The table below lists the change in volume per atom and density of states near the Fermi level of 7 point defects in crystals that contain titanium, all calculated with r2SCAN in VASP.

| crystal | crystal structure | defect | change in volume (%) | DOS within 0.4 eV of the Fermi level (states/eV per atom) |
|---|---|---|---|---|
| Ti | hcp | 5.56% Ga | -1.228 | 1.087 |
| TiN | rock salt | H-doped, cell of 32 atoms | -0.244 | 0.407 |
| TiMo7 | Cmmm | 3.57% Nb | 0.453 | 0.548 |
| Ti2SnC | P6_3/mmc | 25% Ta | 0.716 | 0.462 |
| TiPd2 | I4/mmm | Hf-doped, cell of 27 atoms | 1.159 | 0.593 |
| TiH2 | I4/mmm | 12.5% O | 6.493 | 0.336 |
| TiTaCN | R3m | 25% P | 6.948 | 0.316 |

Of all the entries, Ti with 5.56% Ga comes out with the highest density of states near the Fermi level (1.087 states/eV per atom) and TiTaCN with 25% P with the lowest density of states near the Fermi level (0.316 states/eV per atom). A higher density of states near the Fermi level tends to go with a smaller change in volume per atom, although not in every case. Comparing Hf-doped TiPd2 and H-doped TiN shows an exception. The density of states near the Fermi level is higher for Hf-doped TiPd2 (0.593 states/eV per atom) than for H-doped TiN (0.407 states/eV per atom). The change in volume per atom, however, is larger for Hf-doped TiPd2 (1.159 %) than for H-doped TiN (-0.244 %).